Here we turn to 18 crystals that contain oxygen, whose Poisson's ratio, bulk modulus and shear modulus were calculated with PBE. All calculations were made in GPAW, and the table below sets out the results.

| crystal | structure | Poisson's ratio | bulk modulus (GPa) | shear modulus (GPa) |
|---|---|---|---|---|
| GeO2 | P4_12_12 | 0.0845 | 20.6 | 24 |
| Sr4Sb2O | I4/mmm | 0.2248 | 41.2 | 28 |
| Sr2Ta2O7 | Fd-3m | 0.2383 | 151.8 | 96 |
| SrCaSn2O6 | Fm-3m | 0.2531 | 147.5 | 87 |
| Ba2Ta2O7 | Fd-3m | 0.2589 | 151.7 | 87 |
| BaNbO3 | cubic perovskite | 0.2728 | 170.0 | 91 |
| SnO2 | Pa-3 | 0.2734 | 184.9 | 99 |
| WO2 | rutile | 0.2758 | 290.8 | 153 |
| BaO2 | I4/mmm | 0.2778 | 67.0 | 35 |
| HfO2 | rutile | 0.2940 | 212.6 | 102 |
| MnSnO4 | Cmmm | 0.2995 | 194.8 | 90 |
| La2TiPbO6 | R-3 | 0.3060 | 92.9 | 41 |
| Y2AsPO8 | I-4m2 | 0.3089 | 126.7 | 55 |
| Mg2PbO4 | spinel | 0.3181 | 126.4 | 52 |
| SrZrTiPbO6 | Pmm2 | 0.3230 | 103.5 | 42 |
| HfGeO4 | I-4m2 | 0.3481 | 176.0 | 60 |
| ZnCdSn2O6 | R3 | 0.3705 | 130.0 | 37 |
| MoPbO3 | cubic perovskite | 0.3792 | 186.0 | 49 |

Of all the crystals in the table, MoPbO3 has the highest Poisson's ratio, 0.3792, and GeO2 the lowest, 0.0845. If one sorts the table by Poisson's ratio, the bulk modulus shows no clear pattern along the list. A similar Poisson's ratio does not mean a similar bulk modulus, as SnO2 and BaO2 show. Their Poisson's ratio is 0.2734 and 0.2778, their bulk modulus 184.9 GPa and 67.0 GPa.